### Results for crystals of space group Fmm2: mean nearest-neighbour distance and transverse speed of sound

Listed are 9 crystals of space group Fmm2 with their mean nearest-neighbour distance and transverse speed of sound, as calculated by PET-OMat-S in UPET.

```
crystal        mean nearest-neighbour distance (Å)  transverse speed of sound (km/s)
Al2B2P3N                                      1.88                             5.454
AlB3As2P2                                     2.08                             4.839
Ga2B2SbP3                                     2.15                             3.594
ZrTa3Si2                                      2.64                             3.064
TiTa3Si2                                      2.60                             3.059
Mg6SbAs2P                                     2.66                             2.958
HfTa3Si2                                      2.63                             2.859
Al6Ag2AsP3Te4                                 2.52                             2.351
Ag12Sn3Sb                                     2.98                             1.359
```

For Al2B2P3N, a transverse speed of sound of 5.454 km/s is obtained, the highest in the table. The lowest, 1.359 km/s, is obtained for Ag12Sn3Sb. Crystals with a higher transverse speed of sound tend to have a smaller mean nearest-neighbour distance, though not without exceptions.

The tendency does not hold for ZrTa3Si2 compared with Al6Ag2AsP3Te4. With transverse speed of sound values of 3.064 km/s and 2.351 km/s, their mean nearest-neighbour distances are 2.64 Å and 2.52 Å, so the mean nearest-neighbour distance of ZrTa3Si2 is larger. Averaged over the 3 crystals that contain boron, the transverse speed of sound is 4.629 km/s. For the remaining crystals the average is 2.608 km/s. No steady trend in the transverse speed of sound is seen when one element is replaced by the next in its group: TiTa3Si2 3.059 km/s, ZrTa3Si2 3.064 km/s, HfTa3Si2 2.859 km/s.